## Distance to the site's neighbours and change in volume per atom of point defects in crystals that contain niobium

The table below lists the distance to the site's neighbours and change in volume per atom of 16 point defects in crystals that contain niobium, as calculated with PBE+D3(BJ) in VASP 6.6.1.

\begin{tabular}{lrrrr}
\hline
crystal & crystal structure & defect & mean distance to neighbours (Å) & change in volume (\%) \\
\hline
Ta3NbS8 & C2/m & 12.5\% P & 2.473 & -0.146 \\
NbWS4 & P-6m2 & 25\% Sc & 2.507 & 1.607 \\
TaNbSe2S2 & P3m1 & 5.56\% As & 2.572 & 0.922 \\
NbSeS & P-6m2 & Te-doped, cell of 24 atoms & 2.785 & 1.265 \\
NbMoSeS3 & P3m1 & Te-doped, cell of 24 atoms & 2.704 & 2.513 \\
NbSe2 & CdI2 type & 25\% Bi & 2.810 & 11.191 \\
NbWTeSe3 & P3m1 & Br-doped, cell of 24 atoms & 2.620 & -0.740 \\
NbWSe4 & Pmma & Sb-doped, cell of 24 atoms & 2.816 & 0.335 \\
NbW3Se4S4 & P3m1 & 8.33\% P & 2.439 & -0.520 \\
Nb2SeS3 & P3m1 & 25\% Ta & 2.526 & 0.281 \\
NbWMo2S8 & P3m1 & Sb-doped, cell of 36 atoms & 2.586 & 2.547 \\
NbMoSe2S2 & P-6m2 & 12.5\% Cl & 2.457 & -1.404 \\
NbMo3Se8 & Pmm2 & Cl-doped, cell of 24 atoms & 2.468 & -1.439 \\
HfNbS4 & P-3m1 & 25\% N & 2.068 & -13.627 \\
NbReTeS3 & P3m1 & P-doped, cell of 24 atoms & 2.411 & -0.949 \\
NbWSeS3 & P3m1 & 8.33\% As & 2.546 & -0.004 \\
\hline
\end{tabular}

Taken as a whole, the data suggest that a larger distance to the site's neighbours is usually accompanied by a larger change in volume per atom. An exception is Br-doped NbWTeSe3 compared with NbWS4 with 25% Sc: its distance to the site's neighbours is larger, 2.620 Å against 2.507 Å, yet its change in volume per atom, -0.740 %, is smaller than the 1.607 % of NbWS4 with 25% Sc.